Each of the 18 crystals that contain iridium below is given with its maximum zone-centre phonon frequency without LO shift, Fermi velocity and shear modulus. These were calculated with PBEsol in VASP.

| crystal | max. phonon at Γ, no LO shift (cm⁻¹) | mean Fermi velocity (×10⁵ m/s) | shear modulus (GPa) |
|---|---|---|---|
| IrRu3 (Cu3Au type) | 165.5 | 6.7 | 239 |
| NbRhIr2 (P4/mmm) | 207.3 | 6.1 | 203 |
| AgIr3 (P4/mmm) | 213.2 | 5.1 | 138 |
| ZnIrRuSn (P4mm) | 223.9 | 5.7 | 87 |
| CuIr (Pmmn) | 227.8 | 2.8 | 93 |
| Co2IrMo (P4/mmm) | 233.0 | 2.9 | 168 |
| Cu2Ir (I4/mmm) | 244.0 | 3.8 | 78 |
| CuIr3 (P-6m2) | 244.9 | 4.0 | 135 |
| Cu2Ir (CdI2 type) | 255.1 | 4.2 | 96 |
| IrMoSi (half-Heusler) | 296.3 | 3.8 | 70 |
| AlCo2Ir (P4/mmm) | 313.4 | 2.6 | 122 |
| LiIn2Ir (Heusler) | 329.5 | 9.0 | 44 |
| AlCuIrRu (P4mm) | 337.0 | 2.7 | 100 |
| NiIrSiGe (Pmm2) | 339.4 | 5.5 | 84 |
| NbAl2Ir (P4/mmm) | 370.6 | 4.8 | 76 |
| PdIrSi2 (Pmm2) | 371.9 | 5.6 | 86 |
| IrRuSiGe (P4mm) | 395.8 | 5.0 | 62 |
| AlCuIr (Pmmm) | 411.2 | 7.9 | 62 |

- A higher maximum zone-centre phonon frequency without LO shift goes with a lower shear modulus in most cases here.
- One exception is AlCuIrRu against Cu2Ir (I4/mmm). AlCuIrRu has the higher maximum zone-centre phonon frequency without LO shift (337.0 cm⁻¹ against 244.0 cm⁻¹), but its shear modulus is higher: 100 GPa against 78 GPa.
- CuIr3 against ZnIrRuSn is a further exception. For CuIr3 the maximum zone-centre phonon frequency without LO shift is 244.9 cm⁻¹, for ZnIrRuSn it is 223.9 cm⁻¹, so CuIr3 has the higher maximum zone-centre phonon frequency without LO shift. The shear modulus of CuIr3 is 135 GPa, which is higher than 87 GPa.
- The maximum zone-centre phonon frequency without LO shift is highest for AlCuIr (411.2 cm⁻¹) and lowest for IrRu3 (165.5 cm⁻¹).